The table lists the maximum shift of a host atom and outward shift of the neighbours of 10 point defects in crystals that contain germanium, calculated with SevenNet-0 in SevenNet 0.13.0.

| crystal | crystal structure | defect | max. shift of a host atom (Å) | mean outward shift of neighbours (Å) |
|---|---|---|---|---|
| Si3Ge3N8 | Pm | Si-on-N antisite (site 8 of 8), cell of 28 atoms | 0.34 | 0.2 |
| Mg2SiGeO6 | R3 | Mg vacancy (site 1 of 2), cell of 39 atoms | 0.19 | 0.1 |
| Si5GeC4 | Imm2 | Ge-on-Si antisite (next to 3 C), cell of 30 atoms | 0.09 | 0.1 |
| Si11Ge | Cm | Ge-on-Si antisite (site 7 of 11), cell of 36 atoms | 0.05 | 0.0 |
| GeSn5N8 | F-43m | N vacancy (next to 4 Sn), cell of 27 atoms | 0.21 | 0.0 |
| Si5Ge | Imm2 | Si-on-Ge antisite, cell of 30 atoms | 0.05 | 0.0 |
| Ti2Pt2SiGe | P-4m2 | Ti vacancy (site 1 of 2), −0.75% biaxial strain in the (001) plane, cell of 47 atoms | 0.10 | -0.1 |
| Si2Ge3SnN8 | Pm | N vacancy (site 7 of 8), cell of 27 atoms | 0.14 | -0.1 |
| Si3Ge2 | C2/m | Si vacancy (site 3 of 3), cell of 29 atoms | 0.28 | -0.2 |
| Ge7Sn | P-43m | Sn vacancy, cell of 31 atoms | 0.43 | -0.4 |

The outward shift of the neighbours ranges from -0.4 Å for the Sn vacancy in Ge7Sn to 0.2 Å for the Si-on-N antisite in Si3Ge3N8. The table reveals no clear link between the outward shift of the neighbours and the maximum shift of a host atom. The mean outward shift of the neighbours is -0.2 Å for the 3 crystals that contain tin and 0.0 Å for all others.